Below are calculated values of the surface energy, ionisation energy, band gap and electron affinity for 8 films with (001) faces, obtained with PBEsol in Quantum ESPRESSO.

```
crystal       crystal structure    film  surface energy (J/m²)  ionisation energy (eV)  band gap (eV)  electron affinity (eV)
NaBr(001)             rock salt  11.9 Å                  0.142                   6.396            4.2                    2.18
Mg4ZnO5(001)               Immm  14.9 Å                  2.306                   4.659            1.9                    2.76
Sc2InN3(001)               Immm  14.4 Å                  2.772                   3.724            0.3                    3.41
MgWO4(001)                 P2/c   9.9 Å                  1.199                   7.188            3.2                    3.99
KTcO4(001)               I4_1/a   6.3 Å                  0.146                   7.591            3.5                    4.10
ZrTiO4(001)              I4_1/a   5.2 Å                  1.015                   7.406            3.2                    4.16
AgCl(001)             rock salt  21.8 Å                  0.200                   5.345            0.8                    4.55
SnO2(001)                  Pbcn  10.5 Å                  1.557                   7.324            0.6                    6.68
```

The band gap tends to run against the surface energy, being smaller for most crystals whose surface energy is higher. MgWO4(001) and AgCl(001) run against this tendency. Although the surface energy of MgWO4(001) is higher, 1.199 J/m² as against 0.200 J/m², its band gap (3.2 eV) is larger than that of AgCl(001) (0.8 eV). Across the table, the band gap ranges from 0.3 eV for Sc2InN3(001) to 4.2 eV for NaBr(001).